For 12 crystals of space group I-4 that contain sulfur the calculated lattice parameter a and band gap are given below. The calculations used HSE06 and were run in the unnamed plane-wave code. The mean atomic mass needs no calculation, since it follows from the formula of each crystal.

```
crystal	mean atomic mass (u)	a (Å)	band gap (eV)
LiAgB2S4	33.1	5.4146	3.0
LiAl2AgS4	37.1	5.6586	3.9
InCu2BS4	47.6	5.2648	2.5
LiCdAgSiS4	47.9	5.5135	2.8
GaInCu2S4	55.0	5.4562	1.7
Al2CuAuS4	55.3	5.4733	2.5
Ga4SiGeS2	55.5	5.5765	1.8
Al2AgAuS4	60.9	5.6772	2.5
GaInAg2S4	66.1	5.8391	1.9
In2CuAgS4	66.2	5.7076	1.3
InAu2BS4	81.0	5.5345	1.0
GaInAu2S4	88.3	5.7278	0.7
```

The largest band gap in the table belongs to LiAl2AgS4 (3.9 eV), the smallest to GaInAu2S4 (0.7 eV). There is a tendency for the band gap to go down as the mean atomic mass goes up, with some exceptions.

For Al2AgAuS4 and GaInCu2S4 the order is different: Al2AgAuS4 has the higher mean atomic mass (60.9 u versus 55.0 u), while its band gap (2.5 eV) is larger than that of GaInCu2S4 (1.7 eV). The series GaInCu2S4 1.7 eV, GaInAg2S4 1.9 eV, GaInAu2S4 0.7 eV shows no steady trend in the band gap down the group. The mean band gap is 3.2 eV for the 3 crystals that contain lithium and 1.8 eV for the rest.